### Computed minimum direct gaps of selected crystals of space group Cm that contain oxygen

Calculations with r2SCAN+rVV10 in VASP were carried out for 11 crystals of space group Cm that contain oxygen, and the resulting minimum direct gaps are collected below. Relaxation of the structures had been carried out beforehand with rev-vdW-DF2. The mean atomic mass is not a result of the calculations but follows from the formula.

```
crystal    mean atomic mass (u)  minimum direct gap (eV)
Mg3GeO4                    26.2                    2.929
MgGe2SnO4                  44.0                    1.673
ZnGe2SnO4                  49.2                    1.579
MgGeSn2O4                  49.8                    1.332
ZnGeSn2O4                  54.9                    1.384
CdGe2SnO4                  55.0                    1.349
CdSnO2                     65.8                    1.202
CdSn3O4                    66.6                    1.153
BaSn3O4                    69.7                    1.057
Sn3PbO4                    78.4                    1.728
GePb3O4                    94.8                    1.895
```

No consistent tendency linking the minimum direct gap to the mean atomic mass is observed in the table. Values of the minimum direct gap range from 1.057 eV for BaSn3O4 to 2.929 eV for Mg3GeO4. A mean minimum direct gap of 1.978 eV is obtained for the 3 crystals that contain magnesium, compared with 1.418 eV for the rest.